## Effective electron mass, minimum direct gap and formation energy across crystals of space group Pm

We now look at 14 crystals of space group Pm. Their effective electron mass, minimum direct gap and formation energy, as given below, come from r2SCAN calculations carried out in VASP. We should keep in mind that these results do not show whether each crystal can be made. Some are known only from calculations.

```
crystal      electron mass (mₑ)  minimum direct gap (eV)  formation energy (eV/atom)
AlIn7N8                     0.1                    0.362                      -0.283
ZnCd2HgTe4                  0.1                    0.753                      -0.453
Mg3Zn2CdTe6                 0.1                    1.776                      -0.793
ZnCd3SeS3                   0.1                    1.639                      -0.817
Mg3Zn5Te8                   0.1                    2.069                      -0.738
Mg7HgTe8                    0.2                    1.738                      -0.946
MgZn3S4                     0.2                    2.961                      -1.140
YScIn2N4                    0.3                    1.611                      -1.007
Lu3InO6                     0.4                    2.589                      -3.280
Sc4AlIn3N8                  0.5                    1.693                      -1.199
Sc3InO6                     0.5                    3.306                      -3.230
CsRbGe2Br6                  0.6                    3.669                      -1.326
Cs4ZnHgCl8                  0.9                    3.534                      -1.804
LaLuY2O6                    1.2                    4.516                      -3.815
```

AlIn7N8 has the highest formation energy of the table, -0.283 eV/atom. At the other end is LaLuY2O6, with -3.815 eV/atom. There is a general tendency for the formation energy to be lower in crystals whose effective electron mass is larger. Not every pair follows this. Although CsRbGe2Br6 has a larger effective electron mass than Lu3InO6 (0.6 mₑ against 0.4 mₑ), its formation energy is higher (-1.326 eV/atom against -3.280 eV/atom). Averaged over the 3 crystals that contain oxygen, the formation energy is -3.442 eV/atom, compared with -0.955 eV/atom for the remaining crystals.